Calculated minimum optical phonon frequency, electronic permittivity, maximum zone-centre phonon frequency without LO shift and static permittivity of crystals of space group P3m1 that contain nitrogen

The table below lists the calculated minimum optical phonon frequency, electronic permittivity, maximum zone-centre phonon frequency without LO shift and static permittivity of 21 crystals of space group P3m1 that contain nitrogen. All values were obtained with PBEsol in VASP 6.6.1.

| crystal | min. optical phonon at Γ (cm⁻¹) | electronic relative permittivity | max. phonon at Γ, no LO shift (cm⁻¹) | static relative permittivity |
|---|---|---|---|---|
| Y2GaN3 | 48.1 | 7.4 | 650.7 | 14.03 |
| YAl2GaN4 | 62.4 | 6.1 | 786.4 | 11.45 |
| YAlGaN3 | 62.6 | 6.6 | 752.9 | 12.33 |
| Sc3Ga2InN6 | 75.0 | 9.6 | 656.6 | 44.88 |
| YAl3N4 | 76.1 | 5.8 | 804.0 | 10.96 |
| YAl2N3 | 76.5 | 6.2 | 773.2 | 11.61 |
| Al5InN6 | 76.8 | 5.1 | 838.3 | 9.43 |
| LuAl3N4 | 77.3 | 5.5 | 800.5 | 10.11 |
| Sc2AlInN4 | 83.7 | 6.5 | 719.2 | 12.78 |
| ScAl5N6 | 86.5 | 5.1 | 829.1 | 9.73 |
| Sc2GaN3 | 90.5 | 6.8 | 667.5 | 12.60 |
| Sc3Al2InN6 | 92.8 | 9.3 | 698.5 | 40.37 |
| YScGaN3 | 93.5 | 9.8 | 611.6 | 50.57 |
| Al5GaN6 | 100.7 | 4.7 | 841.8 | 8.90 |
| Sc2AlGaN4 | 101.8 | 6.2 | 739.3 | 12.01 |
| YInN2 | 103.7 | 9.5 | 523.2 | 41.81 |
| Al2GaB3N6 | 103.8 | 5.1 | 1205.2 | 10.10 |
| Ga3AlN4 | 107.2 | 5.5 | 757.0 | 9.90 |
| ScAl3N4 | 119.6 | 5.3 | 795.3 | 10.22 |
| AlGaB2N4 | 133.8 | 5.2 | 1183.1 | 10.47 |
| AlB5N6 | 154.2 | 4.8 | 1245.0 | 8.03 |

There is a general tendency for the electronic permittivity to be higher in crystals whose static permittivity is higher. Against this trend, AlGaB2N4 has a higher static permittivity than Ga3AlN4 (10.47 versus 9.90), and still the electronic permittivity of AlGaB2N4 is lower: 5.2 against 5.5. Crystals that contain aluminium, of which there are 16, show a mean static permittivity of 12.40, while the other crystals average 32.78.